Crystals that contain magnesium: mean nearest-neighbour distance, elastic constant C12 and longitudinal speed of sound

Below are MACE-MPA-0 results for 16 crystals that contain magnesium. The calculations were run in MACE 0.3.16 and give the mean nearest-neighbour distance, elastic constant C12 and longitudinal speed of sound of each crystal.

```
crystal                    mean nearest-neighbour distance (Å)  C12 (GPa)  longitudinal speed of sound (km/s)
MgSiN2 (R3m)                                            1.7959       83.6                                8.61
Mg2ScAl3O8 (R-3m)                                       1.9594      115.1                                9.14
Mg2TiSnO6 (R3)                                          1.9932      124.5                                7.42
MgCo3C (Pm-3m)                                          2.0416       99.4                                6.43
MgCdSn2O6 (R3)                                          2.0886      120.7                                5.79
MgPbO3 (cubic perovskite)                               2.2604       58.9                                5.49
Mg2Zn3Se4S (R3m)                                        2.4735       39.5                                4.52
MgAlGaSe4 (R3m)                                         2.4965       31.3                                3.77
MgZn5Se6 (P3m1)                                         2.4981       43.0                                4.31
MgFeCo2 (P4/mmm)                                        2.5000       90.2                                5.85
Mg6TeSe3S2 (P3m1)                                       2.5595       38.7                                4.84
Mg4ZnS5 (I4/m)                                          2.5819       42.9                                6.63
Mg2Pt (antifluorite)                                    2.7087       44.6                                3.80
Mg4Te3Se (P-4m2)                                        2.7385       22.4                                3.99
Mg4CdTe5 (R3m)                                          2.8149       26.5                                3.50
MgCdTe2 (I-42d)                                         2.8360       27.9                                3.26
```

In this table, the elastic constant C12 mostly falls as the mean nearest-neighbour distance rises. A few crystals may depart from this. Compare Mg2Pt with MgAlGaSe4. The mean nearest-neighbour distance is 2.7087 Å for Mg2Pt and 2.4965 Å for MgAlGaSe4. The elastic constant C12, however, is 44.6 GPa for Mg2Pt and 31.3 GPa for MgAlGaSe4, so that of Mg2Pt is higher. MgCdSn2O6 and MgSiN2 form another exception. The mean nearest-neighbour distance of MgCdSn2O6 (2.0886 Å) is larger than that of MgSiN2 (1.7959 Å). The elastic constant C12 of MgCdSn2O6 (120.7 GPa) is, however, higher than that of MgSiN2 (83.6 GPa). The elastic constant C12 of Mg2TiSnO6 is the highest in this set, at 124.5 GPa. At the other end, Mg4Te3Se has an elastic constant C12 of 22.4 GPa. MgZn5Se6 and MgFeCo2 have nearly the same mean nearest-neighbour distance, at 2.4981 Å and 2.5000 Å. Their elastic constants C12 differ clearly, at 43.0 GPa and 90.2 GPa. Of the crystals listed, 4 contain oxygen. These have a mean elastic constant C12 of 104.8 GPa, compared with 49.2 GPa for the remainder.